### How point defects in crystals that contain barium compare: change in volume per atom, distance to the site's neighbours and density of states near the Fermi level

VASP was used to compute the change in volume per atom, distance to the site's neighbours and density of states near the Fermi level of 11 point defects in crystals that contain barium with PBEsol. The table collects the results.

| crystal | crystal structure | defect | change in volume (%) | mean distance to neighbours (Å) | DOS within 0.4 eV of the Fermi level (states/eV per atom) |
|---|---|---|---|---|---|
| BaAlAgH6 | F-43m | Cd-doped, cell of 36 atoms | 2.0 | 2.0236 | 0.09 |
| BaPd2As2 | P4/mmm | 12.5% Sb | 1.8 | 2.7328 | 0.52 |
| BaNiS2 | P4/nmm | 12.5% Al | 1.7 | 2.3530 | 0.50 |
| BaMoO3 | Cmmm | 25% Sc, +2% biaxial strain in the (110) plane | 1.3 | 2.0912 | 0.28 |
| BaRh2As2 | I4/mmm | 10% Ru | 0.2 | 2.4044 | 0.59 |
| Ba3ZnRu2O9 | P-3m1 | Rh-doped, cell of 30 atoms | 0.1 | 1.9812 | 0.61 |
| Ba2FeWO6 | Fm-3m | Ni-doped, cell of 40 atoms | −0.1 | 2.0929 | 0.27 |
| BaAl2In2 | Imm2 | 25% Si | −0.7 | 2.7760 | 0.32 |
| Ba2Pd4BiAs3 | I4mm | 25% Cu | −0.7 | 2.5314 | 0.37 |
| Ba2CoWO6 | Fm-3m | 8.33% N | −1.0 | 1.8679 | 0.37 |
| BaNi2P4 | I4/mmm | La-doped, cell of 28 atoms | −1.4 | 3.4631 | 0.35 |

Cd-doped BaAlAgH6 has the largest change in volume per atom in the table, at 2.0 %. La-doped BaNi2P4 has the smallest, at −1.4 %. There is no obvious pattern between the change in volume per atom and the distance to the site's neighbours in these data.